The following table gives the density of states near the Fermi level and maximum atomic spin moment of 6 crystals that contain antimony. The values are results of r2SCAN calculations carried out in VASP. Before these calculations, all structures were relaxed with PBEsol. Unlike the other quantities, the mean atomic mass requires no calculation beyond the formula.

| crystal | structure | mean atomic mass (u) | DOS within 0.2 eV of the Fermi level (states/eV per atom) | max. spin moment of an atom (μB) |
|---|---|---|---|---|
| TiAlSb2O6 | Pmm2 | 41 | 0.125 | 0.6 |
| FeSb2 | I4/mcm | 100 | 0.563 | 2.4 |
| CrMoBiSb3 | Pm | 120 | 0.343 | 3.5 |
| CeMnSbO | P4/nmm | 83 | 0.747 | 3.5 |
| EuCuSb | P6_3/mmc | 112 | 1.163 | 6.5 |
| GdYSb2 | R-3m | 122 | 0.117 | 6.8 |

GdYSb2 shows the largest maximum atomic spin moment in the table (6.8 μB), TiAlSb2O6 the smallest (0.6 μB). On the whole, the maximum atomic spin moment is larger where the mean atomic mass is higher.

The tendency fails for FeSb2 relative to CeMnSbO: the mean atomic mass is higher for FeSb2 (100 u, as against 83 u), whereas the maximum atomic spin moment is smaller (2.4 μB, as against 3.5 μB). CrMoBiSb3 and GdYSb2 have almost the same mean atomic mass (120 u and 122 u) but a clearly different maximum atomic spin moment (3.5 μB and 6.8 μB).

Calculations such as these leave open whether all of the crystals can be produced. Some exist only on paper.